The table lists the band gaps of 8 crystals of three elements, calculated with optB88-vdW in CP2K 2026.2. Structural relaxation had been carried out with PBE+D3(BJ) before the present calculations. The column of mean atomic mass is determined by the formula, not by the calculations.

```
crystal    structure  band gap (eV)  mean atomic mass (u)
PtTeSe          P3m1          0.000                133.88
Pt2SeS3         P3m1          0.361                 94.22
HfTi4Se10      P-3m1          0.000                 77.31
HfTeS           P3m1          0.000                112.72
Hf2TiS6        P-3m1          0.308                 66.36
TaWS4          P-6m2          0.000                 82.17
Mo2SeS3       P2_1/m          0.712                 61.18
ScAuF4          Cmmm          0.821                 52.99
```

The mean atomic mass mostly decreases as the band gap increases. Pt2SeS3 departs from this trend. Its band gap is larger than that of HfTi4Se10 (0.361 eV against 0.000 eV), yet its mean atomic mass is higher (94.22 u against 77.31 u).